Calculated band gap and formation energy of crystals that contain barium

This page gathers band gap and formation energy for 14 crystals that contain barium. None of these numbers are measured. They come from vdW-DF-cx calculations run in SIESTA 5.4.2.

| crystal | structure | band gap (eV) | formation energy (eV/atom) |
|---|---|---|---|
| BaCaHf2O6 | Amm2 | 3.66 | -3.68 |
| Ba2HfTiO6 | Fm-3m | 2.43 | -3.67 |
| BaZrO3 | Imma | 3.08 | -3.61 |
| BaSrHfTiO6 | Pmmm | 2.36 | -3.58 |
| BaHf2PbO6 | Amm2 | 3.51 | -3.30 |
| Ba2Cl2O | Ibam | 3.72 | -2.98 |
| BaSnO3 | cubic perovskite | 0.21 | -2.50 |
| BaSr2CdFe2O6 | Cm | 0.00 | -2.14 |
| Ba3CdFe2O6 | C2/m | 0.00 | -2.09 |
| BaCuSb | P6_3/mmc | 0.00 | -0.71 |
| BaLiH3 | cubic perovskite | 2.25 | -0.69 |
| BaCuH3 | cubic perovskite | 0.00 | -0.42 |
| KBaH3 | cubic perovskite | 1.88 | -0.26 |
| BaInH3 | cubic perovskite | 0.00 | -0.17 |

On the whole, a higher formation energy goes with a smaller band gap in this table. Expect some exceptions. Compare Ba2Cl2O with Ba2HfTiO6: Ba2Cl2O has a higher formation energy (-2.98 eV/atom versus -3.67 eV/atom), and still its band gap of 3.72 eV is larger than the 2.43 eV of Ba2HfTiO6. BaInH3 comes out on top in formation energy, at -0.17 eV/atom, while BaCaHf2O6 sits at the bottom with -3.68 eV/atom.